Calculated values of the ionisation energy and band gap for 8 films with (100) faces are collected in the table. The calculations used PBE0 in the unnamed plane-wave code. Structures were not relaxed with the method used here but earlier, with r2SCAN.

```
crystal         crystal structure    film  ionisation energy (eV)  band gap (eV)
FeAs2(100)                   Pnnm   7.9 Å                   5.052          0.418
Ga2In3As5(100)               Imm2   6.3 Å                   5.684          1.620
In3AsP2(100)                 Imm2   8.4 Å                   5.877          2.484
MgCdHg3S5(100)               Imm2   8.3 Å                   6.724          2.700
ZrSO(100)                  P4/nmm  10.7 Å                   6.895          3.111
Sr2GaSbO6(100)               I4/m  11.0 Å                   7.413          3.323
SrBiClO2(100)                Cmcm  11.4 Å                   7.209          3.582
GaAlN2(100)                 P-4m2  11.0 Å                   6.720          4.016
```

Of all the crystals listed, GaAlN2(100) has the largest band gap (4.016 eV) and FeAs2(100) the smallest (0.418 eV). In most cases, a crystal with a higher ionisation energy also has a larger band gap. Against this tendency, ZrSO(100) has a higher ionisation energy than GaAlN2(100) (6.895 eV against 6.720 eV) and still a smaller band gap (3.111 eV against 4.016 eV). The 3 crystals that contain arsenic have a mean band gap of 1.507 eV. For the others, the mean is 3.346 eV.